In this section we turn to 15 films with (010) faces that contain germanium, whose mean nearest-neighbour distance and surface energy were calculated with SevenNet-l3i5 using SevenNet and are set out in the table below.

| crystal | crystal structure | film | mean nearest-neighbour distance (Å) | surface energy (J/m²) |
|---|---|---|---|---|
| SiGeN2O(010) | Cc | 11.3 Å | 1.69 | 1.83 |
| HfGeN2O(010) | Cc | 9.3 Å | 1.82 | 1.21 |
| GeSnO4(010) | P2_12_12 | 10.2 Å | 1.88 | 1.05 |
| TiGeO4(010) | Cmmm | 16.3 Å | 1.90 | 0.85 |
| Ge7C(010) | Cm | 9.5 Å | 2.24 | 0.60 |
| PdPtSiGe(010) | Pmc2_1 | 6.2 Å | 2.35 | 1.47 |
| Co4SiGe(010) | P2_1/m | 5.6 Å | 2.36 | 2.01 |
| NiRuSiGe(010) | Pmn2_1 | 16.5 Å | 2.37 | 1.67 |
| Ni2Ge(010) | Pnma | 5.7 Å | 2.38 | 1.41 |
| NiRuGe2(010) | Pmn2_1 | 17.0 Å | 2.42 | 1.64 |
| TiNiGe(010) | Pnma | 5.6 Å | 2.43 | 1.77 |
| W2MoSi4Ge2(010) | Imm2 | 4.9 Å | 2.52 | 2.02 |
| W3Si5Ge(010) | Fmm2 | 6.9 Å | 2.53 | 1.73 |
| WMoSi3Ge(010) | Amm2 | 9.1 Å | 2.55 | 1.49 |
| Ba2Si3Ge(010) | Imm2 | 9.4 Å | 2.69 | 0.46 |

As far as this set of crystals is concerned, the mean nearest-neighbour distance gives no clear indication of the surface energy. Among these crystals the surface energy is highest for W2MoSi4Ge2(010), at 2.02 J/m², and lowest for Ba2Si3Ge(010), at 0.46 J/m².